Listed below are the calculated distance to the site's neighbours, change in volume per atom and density of states near the Fermi level of 7 niobium-doped crystals. The calculations were done with r2SCAN in VASP.

\begin{tabular}{lrrrrr}
\hline
crystal & crystal structure & defect & mean distance to neighbours (Å) & change in volume (\%) & DOS within 0.4 eV of the Fermi level (states/eV per atom) \\
\hline
HfPt3 & P6\_3/mmc & Nb-doped, cell of 32 atoms & 2.816 & -0.239 & 0.25 \\
TiTaAl6 & P4/mmm & Nb-doped, cell of 32 atoms & 2.820 & 0.071 & 0.29 \\
TiAl3 & I4/mmm & Nb-doped, cell of 36 atoms & 2.824 & 0.082 & 0.38 \\
TiTa2WSi4 & Pmm2 & Nb-doped, cell of 32 atoms & 2.804 & 0.253 & 0.44 \\
VC & rock salt & Nb-doped, cell of 32 atoms & 2.141 & 1.892 & 0.52 \\
Ta2Si & I4/mcm & Nb-doped, cell of 24 atoms & 3.020 & 0.089 & 0.55 \\
Ni & fcc & Nb-doped, cell of 27 atoms & 2.505 & 2.554 & 1.14 \\
\hline
\end{tabular}

- Looking down the table, one sees that the change in volume per atom mostly follows the density of states near the Fermi level: crystals with a higher density of states near the Fermi level usually have a larger change in volume per atom.
- Nb-doped Ta2Si is an exception to this trend: its density of states near the Fermi level is higher than that of Nb-doped TiTa2WSi4 (0.55 states/eV per atom against 0.44 states/eV per atom), yet its change in volume per atom is smaller (0.089 % against 0.253 %).
- The density of states near the Fermi level ranges from 0.25 states/eV per atom for Nb-doped HfPt3 to 1.14 states/eV per atom for Nb-doped Ni.